Below are density, formation energy and mean nearest-neighbour distance for 13 crystals that contain oxygen. The values were computed with SevenNet-0+D3(BJ), using SevenNet. Mean atomic mass: from the formula, not from the calculations.

| crystal | structure | density (g/cm³) | formation energy (eV/atom) | mean nearest-neighbour distance (Å) | mean atomic mass (u) |
|---|---|---|---|---|---|
| Sr2ZrPbO6 | Fm-3m | 6.318 | -2.529 | 2.26 | 56.97 |
| BaHf2PbO6 | Imm2 | 9.152 | -3.092 | 2.18 | 79.75 |
| Ba3HfTi2O9 | Pmm2 | 6.724 | -3.313 | 2.13 | 55.35 |
| ZrHfO4 | P2_1/c | 7.195 | -3.498 | 2.09 | 55.62 |
| K8Si3SnO12 | Pm | 3.278 | -2.195 | 2.07 | 29.49 |
| SrBiAsO6 | P312 | 5.981 | -1.643 | 1.98 | 51.95 |
| Ga2CuAgO4 | P-6m2 | 6.675 | -1.341 | 1.97 | 46.86 |
| SnO2 | R32 | 3.187 | -1.292 | 1.95 | 50.24 |
| Nb2O5 | I4/mmm | 3.230 | -2.377 | 1.93 | 37.97 |
| Na2Si2O5 | Ccc2 | 2.436 | -2.590 | 1.77 | 20.24 |
| SnSiO4 | I4_1/a | 5.887 | -2.181 | 1.74 | 35.13 |
| SiGeO4 | P-6m2 | 2.397 | -2.175 | 1.64 | 27.45 |
| SbPO4 | P2_1/m | 4.448 | -1.967 | 1.63 | 36.12 |

Of the crystals listed, Sr2ZrPbO6 has the largest mean nearest-neighbour distance and SbPO4 the smallest. In most cases, the higher the mean atomic mass, the larger the mean nearest-neighbour distance. Compare SnO2 and K8Si3SnO12: mean atomic mass 50.24 u against 29.49 u, mean nearest-neighbour distance 1.95 Å against 2.07 Å. Here the higher mean atomic mass comes with a mean nearest-neighbour distance that is smaller.